## A table of volume per atom and elastic constant C33 for crystals of space group R3

The table below lists the volume per atom and elastic constant C33 of 11 crystals of space group R3, all calculated with PET-OMAD-S in UPET.

```json
[
  {"crystal": "SrGaSb", "volume per atom (Å³)": 29.936, "C33 (GPa)": 65},
  {"crystal": "Ga6SbAs4P", "volume per atom (Å³)": 23.087, "C33 (GPa)": 134},
  {"crystal": "ScAlGaInSe6", "volume per atom (Å³)": 22.625, "C33 (GPa)": 107},
  {"crystal": "Mg2SiGeSe6", "volume per atom (Å³)": 21.642, "C33 (GPa)": 98},
  {"crystal": "AlGaIn2S6", "volume per atom (Å³)": 19.678, "C33 (GPa)": 129},
  {"crystal": "Si13C", "volume per atom (Å³)": 18.199, "C33 (GPa)": 198},
  {"crystal": "Hg2Ge2N3Cl3", "volume per atom (Å³)": 16.953, "C33 (GPa)": 66},
  {"crystal": "Ta3ZnMo3Ge", "volume per atom (Å³)": 15.674, "C33 (GPa)": 310},
  {"crystal": "Zn2GePbO6", "volume per atom (Å³)": 10.976, "C33 (GPa)": 226},
  {"crystal": "Li2TiWO6", "volume per atom (Å³)": 9.947, "C33 (GPa)": 240},
  {"crystal": "Li7TaO6", "volume per atom (Å³)": 9.156, "C33 (GPa)": 180}
]
```

Next, compare elastic constant C33 and volume per atom. In this table, a higher elastic constant C33 usually goes along with a smaller volume per atom. Looking closely, Ga6SbAs4P and Hg2Ge2N3Cl3 do not fit the pattern. The elastic constant C33 is 134 GPa for Ga6SbAs4P and 66 GPa for Hg2Ge2N3Cl3, while the volume per atom is 23.087 Å³ for Ga6SbAs4P and 16.953 Å³ for Hg2Ge2N3Cl3, so the volume per atom of Ga6SbAs4P is larger. Another counterexample comes from Ta3ZnMo3Ge and Li7TaO6. If you look at the elastic constant C33, Ta3ZnMo3Ge has the higher value (310 GPa against 180 GPa). Now look at the volume per atom. Here Ta3ZnMo3Ge has 15.674 Å³ and Li7TaO6 has 9.156 Å³, so the volume per atom of Ta3ZnMo3Ge is larger than that of Li7TaO6. A quick scan shows that the volume per atom ranges from 9.156 Å³ for Li7TaO6 up to 29.936 Å³ for SrGaSb.